### Calculated electron affinity, ionisation energy and band gap of sheets that contain tellurium

The following table contains the electron affinity, ionisation energy and band gap of 6 sheets that contain tellurium. These values were obtained by calculation with PW91, run in GPAW. The crystal structures had been relaxed with rev-vdW-DF2 before these calculations were made.

```
crystal,form,electron affinity (eV),ionisation energy (eV),band gap (eV)
WTeS,2 layers,4.7,5.7,1.000
CdPTe3,single layer,4.4,5.1,0.719
MoTe2,single layer,3.8,4.9,1.092
GeSnBi4Te8,single layer,4.0,4.8,0.763
SnBiSbTe4,"turned 180°, Te over a deeper Te",4.1,4.6,0.543
WMoTe3Se,2 layers,3.6,4.5,0.923
```

The largest electron affinity in the table was that of WTeS (4.7 eV), and the smallest was that of WMoTe3Se (3.6 eV). A higher ionisation energy was usually found in the crystals whose electron affinity was larger. Compared with MoTe2, SnBiSbTe4 had a larger electron affinity, 4.1 eV against 3.8 eV, and yet a lower ionisation energy, 4.6 eV against 4.9 eV, contrary to the tendency.